**Table of maximum gap near the Fermi level, maximum atomic spin moment and distance to the site's neighbours for aluminium-doped crystals that contain oxygen**

The following table holds results for 16 aluminium-doped crystals that contain oxygen, namely their maximum gap near the Fermi level, maximum atomic spin moment and distance to the site's neighbours. These were computed with r2SCAN in VASP.

```
crystal    crystal structure                             defect  max. gap near the Fermi level (eV)  max. spin moment of an atom (μB)  mean distance to neighbours (Å)
SiGe3O8                  R-3         Al-doped, cell of 24 atoms                                 2.7                              0.10                           1.9396
ZrHfGe2O8                I-4         Al-doped, cell of 24 atoms                                 4.6                              0.12                           1.7947
SrSnO3                   R-3         Al-doped, cell of 30 atoms                                 3.3                              0.16                           1.9653
Si3GeO8                   C2         Al-doped, cell of 24 atoms                                 5.2                              0.17                           1.7316
Sr3GeO5                P-43m         Al-doped, cell of 36 atoms                                 3.3                              0.19                           1.7695
SiCO4                   P2_1         Al-doped, cell of 24 atoms                                 6.6                              0.21                           1.7403
SiGeN2O                   Cm         Al-doped, cell of 35 atoms                                 4.0                              0.21                           1.8089
SiO2                  P3_221         Al-doped, cell of 27 atoms                                 6.1                              0.22                           1.7316
WSnO4                  P2_13         Al-doped, cell of 24 atoms                                 1.9                              0.23                           1.8106
Ge3Sb2O9                   –  Al-doped, sheet, cell of 28 atoms                                 4.2                              0.24                           1.7467
CaMgC2O6                 R-3         Al-doped, cell of 40 atoms                                 4.8                              0.26                           1.7251
K2CdSe2O6               R-3m         Al-doped, cell of 44 atoms                                 3.9                              0.27                           1.6845
Li2GeO3               Cmc2_1         Al-doped, cell of 36 atoms                                 3.9                              0.38                           1.7553
LiTaO3                   R3c         Al-doped, cell of 40 atoms                                 3.0                              0.51                           1.9074
WSnO5                     C2         Al-doped, cell of 28 atoms                                 1.9                              0.71                           1.9359
Cr2CdO4               spinel         Al-doped, cell of 28 atoms                                 1.6                              3.03                           1.8370
```

Looking at the maximum gap near the Fermi level column, Al-doped SiCO4 comes out on top with 6.6 eV and Al-doped Cr2CdO4 at the bottom with 1.6 eV. As a general tendency, the distance to the site's neighbours and the maximum gap near the Fermi level move in opposite directions: crystals whose distance to the site's neighbours is larger usually have a smaller maximum gap near the Fermi level.

Al-doped WSnO4 and Al-doped SrSnO3 are one counterexample. The distance to the site's neighbours of Al-doped SrSnO3 (1.9653 Å) is larger than that of Al-doped WSnO4 (1.8106 Å), but the maximum gap near the Fermi level of Al-doped SrSnO3 (3.3 eV) is larger than that of Al-doped WSnO4 (1.9 eV). Al-doped SiCO4 and Al-doped K2CdSe2O6 also depart from the tendency: the distance to the site's neighbours is larger for Al-doped SiCO4 (1.7403 Å) than for Al-doped K2CdSe2O6 (1.6845 Å), whereas the maximum gap near the Fermi level is larger for Al-doped SiCO4 (6.6 eV) than for Al-doped K2CdSe2O6 (3.9 eV). Among the crystals, 3 contain tin. Their mean maximum gap near the Fermi level is 2.4 eV, compared with 4.1 eV for the remaining ones.